## Minimum optical phonon frequency and transverse speed of sound of elemental crystals

With PET-MAD-S 1.6 in UPET, the minimum optical phonon frequency and transverse speed of sound were calculated for 12 elemental crystals. The results are listed in the table.

| crystal | min. optical phonon at Γ (cm⁻¹) | transverse speed of sound (km/s) |
|---|---|---|
| Lu (hcp) | 51 | 1.40 |
| Ag (hcp) | 67 | 1.73 |
| Pd (hcp) | 71 | 1.81 |
| Hf (hcp) | 82 | 1.93 |
| Te (P3_221) | 83 | 1.19 |
| Te (P3_121) | 84 | 1.18 |
| Zr (hcp) | 88 | 2.23 |
| Sb (R-3m) | 119 | 1.84 |
| Li (hcp) | 127 | 3.23 |
| Al (hcp) | 159 | 3.28 |
| Si (Ia-3) | 176 | 5.03 |
| Ru (hcp) | 188 | 3.51 |

On the whole, the transverse speed of sound is higher in crystals whose minimum optical phonon frequency is higher. The trend is not without exceptions. One exception is Te (P3_121) compared with Ag: Te (P3_121) has the higher minimum optical phonon frequency of the two (84 cm⁻¹ against 67 cm⁻¹), yet its transverse speed of sound is lower (1.18 km/s against 1.73 km/s). A further exception is given by Te (P3_221) and Pd. The minimum optical phonon frequency of Te (P3_221) is higher, 83 cm⁻¹ compared with 71 cm⁻¹. Its transverse speed of sound, however, is lower: 1.19 km/s for Te (P3_221), 1.81 km/s for Pd.